### Table of Grüneisen parameter, formation energy, linear thermal expansion coefficient at 300 K and entropy at 298 K for crystals that contain hafnium

This table lists the Grüneisen parameter, formation energy, linear thermal expansion coefficient at 300 K and entropy at 298 K of 6 crystals that contain hafnium, calculated with PBEsol in VASP.

```
crystal    structure  Grüneisen parameter at 300 K  formation energy (eV/atom)  linear thermal expansion at 300 K (×10⁻⁶/K)  entropy at 298 K (J/(K·mol of atoms))
HfTiH4        P4/mmm                          1.23                       −0.59                                          5.5                                   11.3
HfSe2         P2_1/c                          0.62                       −1.22                                          7.4                                   37.8
ZrHfGe2O8        I-4                          1.03                       −2.72                                          4.4                                   16.5
HfNi2Sn      Heusler                          2.43                       −0.55                                         12.8                                   39.2
Hf3GeO8         Immm                          0.87                       −3.12                                          3.6                                   19.2
ZrHfN2        P4/mmm                          1.81                       −1.97                                          6.1                                   20.4
```

In most cases, the crystals with a larger linear thermal expansion coefficient at 300 K also show a higher formation energy. Not every pair fits. The linear thermal expansion coefficient at 300 K of HfSe2 is larger than that of HfTiH4 (7.4 ×10⁻⁶/K against 5.5 ×10⁻⁶/K), and still the formation energy of HfSe2 is lower (−1.22 eV/atom against −0.59 eV/atom).